# Values of effective electron mass and shear modulus in crystals of four elements

This entry gives the calculated effective electron mass and shear modulus for 13 crystals of four elements, obtained with LDA in VASP 6.6.1. The calculations leave open whether all of these crystals can be made, and some of them exist only on paper.

```
crystal      structure  electron mass (mₑ)  shear modulus (GPa)
CaMgFeH6         F-43m                 0.9                54.75
Sr2HfTiO6         P4mm                 0.6                97.49
SrTi2SnO6        Fm-3m                 0.6               110.73
La2ScAlO6       P4/mmm                 0.6               111.88
KLi2BN2         I4/mmm                 0.5                31.91
GaB2PN2          I-4m2                 0.4               171.66
YScInN3           Imm2                 0.4               110.89
YScGaN3           P3m1                 0.3                88.78
Mg2SiGeN4           Pc                 0.3                96.74
ZrGe2SnO6       P4/mmm                 0.3                75.03
Sc2AlInN4         Pmmm                 0.3               153.01
BaCaSn2O6       P4/mmm                 0.2                91.49
Mg2CdHg2Te5      I-4m2                 0.1                13.76
```

No crystal here exceeds GaB2PN2 in shear modulus (171.66 GPa), and none falls below Mg2CdHg2Te5 (13.76 GPa). In these crystals, the shear modulus does not follow the effective electron mass in any clear way. The mean shear modulus is 55.08 GPa for the 3 crystals that contain magnesium and 104.29 GPa for all other entries.